Band gaps of crystals of two elements: calculated values

Calculations with DD-r2SCANH in VASP 6.6.1 gave the band gaps for 19 crystals of two elements, which are tabulated below. Prior to these calculations, the structures were relaxed with HSE06. Unlike the other columns, the mean atomic mass was derived from the formula rather than calculated.

```
crystal           band gap (eV)  mean atomic mass (u)
HgTe (P3_221)             1.401                164.09
CdSe (wurtzite)           1.921                 95.69
SnSe2 (Fd-3m)             1.334                 92.22
GeSe2 (I-42d)             2.944                 76.86
CdS (P4_2/mnm)            2.678                 72.23
Ta2O5 (C2/m)              5.969                 63.13
SnO2 (Fd-3m)              5.073                 50.24
SnO2 (rutile)             3.857                 50.24
ZnS (P4_2/mnm)            3.949                 48.72
ZrO2 (rutile)             5.882                 41.07
ZrO2 (Pbcn)               6.627                 41.07
ZrO2 (I4_1/amd)           6.542                 41.07
ZrO2 (fluorite)           5.460                 41.07
BeS (P4_2/mnm)            4.869                 20.54
Al2O3 (R-3c)             10.026                 20.39
SiC (P6_3mc)              3.450                 20.05
SiO2 (I-42d)             10.569                 20.03
BN (zinc blende)          6.612                 12.41
BN (wurtzite)             7.422                 12.41
```

The largest band gap in the table was found for SiO2, at 10.569 eV, and the smallest for SnSe2, at 1.334 eV. A higher mean atomic mass was, as a rule, accompanied by a smaller band gap. The comparison of Ta2O5 with SiC ran counter to this: a mean atomic mass of 63.13 u against 20.05 u came with a band gap of 5.969 eV against 3.450 eV, so the band gap of Ta2O5 was larger.